**Table of volume per atom and density for crystals of space group Ama2**

The table below lists the volume per atom and density of 16 crystals of space group Ama2, as calculated with MACE-MPA-0 in MACE 0.3.16. The column with the mean atomic mass requires no calculation, since it is determined by the formula alone.

```
crystal     mean atomic mass (u)  volume per atom (Å³)  density (g/cm³)
Cu2HgGeS4                  66.07                 20.81              5.3
MgCoO2                     28.81                 12.72              3.8
TaNbN2                     75.47                 10.91             11.5
VMn2Sn                     69.88                 14.97              7.8
Ga2PbO4                    58.66                 15.90              6.1
Sr2SnS4                    60.31                 27.60              3.6
SiGe                       50.36                 21.72              3.8
AlWMo2                    100.68                 15.36             10.9
Al4Sb2AsP                  57.17                 25.43              3.7
VRe2Sn                    135.52                 16.05             14.0
MgSnO2                     43.75                 15.79              4.6
Mg2SiSnN4                  31.43                 12.68              4.1
ZnCu2GeS4                  49.17                 19.28              4.2
Ni2CuSn                    74.91                 13.36              9.3
CdAg2SiSe4                 84.01                 26.61              5.2
GaInCu2Se4                 78.44                 24.05              5.4
```

Of the crystals listed, VRe2Sn has the highest density, 14.0 g/cm³, and Sr2SnS4 the lowest, 3.6 g/cm³. In general, a higher density goes together with a higher mean atomic mass.

Compare MgSnO2 with Sr2SnS4. The density is higher for MgSnO2 (4.6 g/cm³, against 3.6 g/cm³), while the mean atomic mass of MgSnO2 is lower (43.75 u, against 60.31 u). Sr2SnS4 has heavier atoms than MgSnO2, yet it is less dense. The reason is that each atom occupies more volume, at 27.60 Å³ against 15.79 Å³.